# Point defects in crystals that contain arsenic compared by gap between filled and empty levels and maximum atomic spin moment

VASP 6.6.1 calculations at the PBE0 level gave the gap between filled and empty levels and maximum atomic spin moment of 11 point defects in crystals that contain arsenic shown in the table. The geometries were taken from earlier relaxations with PBE.

```
crystal        crystal structure                                            defect  gap between filled and empty levels (eV)  max. spin moment of an atom (μB)
Al4InAs2P3                   R3m                        Ge-doped, cell of 30 atoms                                     0.000                             0.168
B2SbAs                       R3m                      As vacancy, cell of 27 atoms                                     0.000                             0.227
Li3As                     P6/mmm        Li vacancy (2-fold site), cell of 31 atoms                                     0.000                             0.149
AlInAsP                     P3m1                         S-doped, cell of 36 atoms                                     0.485                             0.038
Ga2AsP                      P3m1                        Sn-doped, cell of 36 atoms                                     0.652                             0.113
AlGa2In3As3P3               P31m                In-on-P antisite, cell of 36 atoms                                     0.872                             0.250
CsY2AsC                     P4mm   8.33% Ca, +1% biaxial strain in the (001) plane                                     1.060                             0.111
In2SbAs                    P-4m2                 As interstitial, cell of 33 atoms                                     1.102                             0.056
AlIn2As2P                     Cm                Al-on-P antisite, cell of 36 atoms                                     1.231                             0.153
Al5As3P2                     R3m  Al-on-P antisite (site 2 of 2), cell of 70 atoms                                     1.269                             0.164
AlAs                    wurtzite                      As vacancy, cell of 47 atoms                                     1.325                             0.128
```

The values show no clear connection between maximum atomic spin moment and gap between filled and empty levels. The largest maximum atomic spin moment in the table is that of the In-on-P antisite in AlGa2In3As3P3, 0.250 μB, and the smallest is that of S-doped AlInAsP, 0.038 μB.